Calculations with optB88-vdW in CP2K yielded the lattice parameter a, density and lattice parameter b of 13 crystals of space group Pm that contain sulfur, which are listed below. The values of the mean atomic mass derive from the formula of each crystal, not from the calculations.

```
crystal      a (Å)  density (g/cm³)  b (Å)  mean atomic mass (u)
ScTaS6       5.102            4.412  3.455                    52
Ge3SnSe2S2   4.500            4.674  3.912                    70
GeSnSeS      4.600            4.798  3.995                    76
HfSn3SeS7    6.514            4.857  3.726                    70
HfSn3Se4S4   6.666            5.311  3.794                    82
HfSnSe2S2    6.061            5.710  3.735                    87
Hf2WMoSe3S5  5.948            6.759  3.384                    86
Re3SnSe2S6   6.191            7.000  3.239                    86
Ti2W2Te6SeS  6.228            7.030  3.601                   112
ReWS4        5.674            7.327  3.219                    83
W2Mo2Te5S3   5.921            7.360  3.449                   108
Pb4TeSe2S    4.505            7.425  4.444                   143
W4Te3Se2S3   6.008            8.029  3.341                   114
```

In general, a higher density is accompanied by a higher mean atomic mass. An exception is ReWS4: its density (7.327 g/cm³) is higher than that of HfSnSe2S2 (5.710 g/cm³), yet its mean atomic mass (83 u) is lower than that of HfSnSe2S2 (87 u). Although the atoms of HfSnSe2S2 are heavier, it is the less dense of the two because they take up more room, with a volume per atom of 25.2 Å³ against 18.8 Å³ for ReWS4. Since density is the mean atomic mass divided by the volume per atom, this accounts for the difference entirely. The density of ReWS4 (7.327 g/cm³) is close to that of Pb4TeSe2S (7.425 g/cm³), whereas the mean atomic mass is clearly different, 83 u against 143 u. The density ranges from 4.412 g/cm³ for ScTaS6 to 8.029 g/cm³ for W4Te3Se2S3.